We calculate the density and volume per atom of 9 crystals of space group P4/mmm. We use LDA and run the calculations in ABINIT 10.8.3. The table below shows the results. We list the mean atomic mass for comparison. It comes from the formula, not from the calculations.

| crystal | density (g/cm³) | volume per atom (Å³) | mean atomic mass (u) |
|---|---|---|---|
| Al2Cu | 4.24 | 15.35 | 39.17 |
| MnPt | 14.91 | 13.92 | 125.01 |
| ZrTiN2 | 6.61 | 10.49 | 41.78 |
| NiPt | 16.98 | 12.41 | 126.89 |
| CuCl2 | 3.16 | 23.53 | 44.82 |
| Cu3Pd | 10.45 | 11.80 | 74.26 |
| NbRh | 10.85 | 14.99 | 97.91 |
| AlNi | 6.25 | 11.39 | 42.84 |
| TaRu | 15.43 | 15.18 | 141.01 |

CuCl2 has the largest volume per atom in the table, at 23.53 Å³. ZrTiN2 has the smallest, at 10.49 Å³. The density neither rises nor falls in any clear way with the volume per atom here.

Density is the mean atomic mass divided by the volume per atom. With mass in u and volume in Å³, we multiply by 1.6605 to get g/cm³. The 3 crystals that contain copper have a mean volume per atom of 16.89 Å³. The others have a mean of 13.06 Å³.